Elastic constant C12, volume per atom and transverse speed of sound of crystals that contain magnesium

Listed below are the elastic constant C12, volume per atom and transverse speed of sound of 15 crystals that contain magnesium. The values were calculated with SIESTA at the AM05 level.

```
crystal               C12 (GPa)  volume per atom (Å³)  transverse speed of sound (km/s)
Mg2Si (antifluorite)      26.11                 21.41                               4.8
MgGeN2 (R3m)              86.04                 12.27                               3.9
MgIn2O4 (spinel)         102.73                 13.17                               3.1
MgZr2As3Cl (P4/mmm)       89.76                 21.67                               3.0
Mg2Sn (antifluorite)      27.02                 25.88                               2.9
CsMg4As2P (P4/mmm)        15.58                 26.37                               2.6
MgCdO2 (P3m1)             82.76                 14.35                               2.4
MgSn2As2 (R-3m)           35.24                 24.19                               2.3
RbMg4As2P (P4/mmm)        13.17                 25.63                               2.3
Mg3ZnSe4 (P-43m)          43.67                 25.74                               2.2
Mg2Pb (antifluorite)      27.45                 27.12                               2.2
MgZnSe2 (P6_3mc)          39.09                 25.19                               2.2
MgHgS2 (R3m)              45.30                 24.52                               1.9
MgCd2Se3 (P6_3mc)         40.02                 28.41                               1.8
Mg2GaAgTe4 (I-42m)        34.61                 32.19                               1.7
```

Crystals with a larger volume per atom tend to show a lower transverse speed of sound. An exception is provided by CsMg4As2P and MgHgS2: CsMg4As2P has the larger volume per atom (26.37 Å³ against 24.52 Å³), yet its transverse speed of sound is higher (2.6 km/s against 1.9 km/s). Among the crystals listed, Mg2Si exhibits the highest transverse speed of sound, at 4.8 km/s, while Mg2GaAgTe4 exhibits the lowest, at 1.7 km/s.